Crystals of the WC type: lattice parameter c and mean nearest-neighbour distance

This table holds lattice parameter c and mean nearest-neighbour distance of 9 crystals of the WC type. None of it is measured. I calculated everything with SevenNet-0 in SevenNet 0.13.0.

```
crystal  c (Å)  mean nearest-neighbour distance (Å)
AlSn      3.34                               2.9332
NbAg      5.06                               2.8633
TiAl      4.76                               2.8506
IrRu      4.36                               2.6971
NiMo      4.31                               2.6531
CoPd      4.29                               2.6501
HfS       3.46                               2.6123
TiS       3.25                               2.4789
WC        2.85                               2.2105
```

Crystals with a larger mean nearest-neighbour distance mostly have a larger lattice parameter c too. One exception: AlSn has a larger mean nearest-neighbour distance than IrRu, 2.9332 Å against 2.6971 Å, but its lattice parameter c is smaller, 3.34 Å against 4.36 Å.